The volume per atom and effective hole mass of 9 crystals of 5 elements follow. They were calculated with GPAW 26.7.0, using PBEsol.

```
crystal,structure,volume per atom (Å³),hole mass (mₑ)
ZrHfTiGeO8,Pm,11.265,1.8
TiSi2Ge4SnO16,Pmm2,9.536,1.4
Ga2Cd2BiSbS8,C2,24.948,0.7
SrSiGePbO6,Pmmm,10.617,0.6
Mg3CdTe2SeS,Pmm2,28.765,0.6
ZnAlInTe2S2,C2,26.731,0.3
Cs2SnPbIBr5,Pmmm,40.754,0.1
Rb2SnPbIBr5,Pmmm,40.466,0.1
K2SnPbIBr5,Pmmm,40.256,0.1
```

There is a negative tendency. Where the volume per atom is larger, the effective hole mass is mostly smaller. An exception: Ga2Cd2BiSbS8 has a larger volume per atom than SrSiGePbO6 (24.948 Å³ against 10.617 Å³). Its effective hole mass is larger all the same (0.7 mₑ against 0.6 mₑ).